We calculated the volume per atom and shear modulus of 9 crystals that contain oxygen with MACE-MPA-0 in MACE, and the table collects the results. Only the mean atomic mass is taken from the formula. The other values are calculated.

| crystal | volume per atom (Å³) | shear modulus (GPa) | mean atomic mass (u) |
|---|---|---|---|
| TiIr2RuO8 (Pmmm) | 11.026 | 65.1 | 55.1 |
| Mg3Cd2O5 (Immm) | 11.288 | 68.1 | 37.8 |
| Ga4CdCuO8 (F-43m) | 11.379 | 49.8 | 41.6 |
| LuScTa2O8 (C2) | 11.677 | 63.4 | 59.2 |
| Na4TiSnO6 (C2) | 12.050 | 52.8 | 29.5 |
| Ba2TiNbO6 (Fm-3m) | 13.795 | 87.4 | 51.1 |
| Zn3TeO2 (Imm2) | 16.382 | 24.3 | 59.3 |
| SrCoSO (Cmcm) | 17.731 | 30.1 | 48.7 |
| BaNaCuO2 (C2/c) | 17.943 | 15.2 | 51.2 |

The highest shear modulus belongs to Ba2TiNbO6, at 87.4 GPa. The lowest belongs to BaNaCuO2, at 15.2 GPa. Comparing any two crystals, the one with the larger volume per atom usually has the lower shear modulus. The tendency does not hold for Ba2TiNbO6 and Ga4CdCuO8. Although Ba2TiNbO6 has the larger volume per atom, 13.795 Å³ compared with 11.379 Å³, its shear modulus of 87.4 GPa is higher than the 49.8 GPa of Ga4CdCuO8. The 3 crystals that contain titanium have a mean shear modulus of 68.4 GPa, the others one of 41.8 GPa.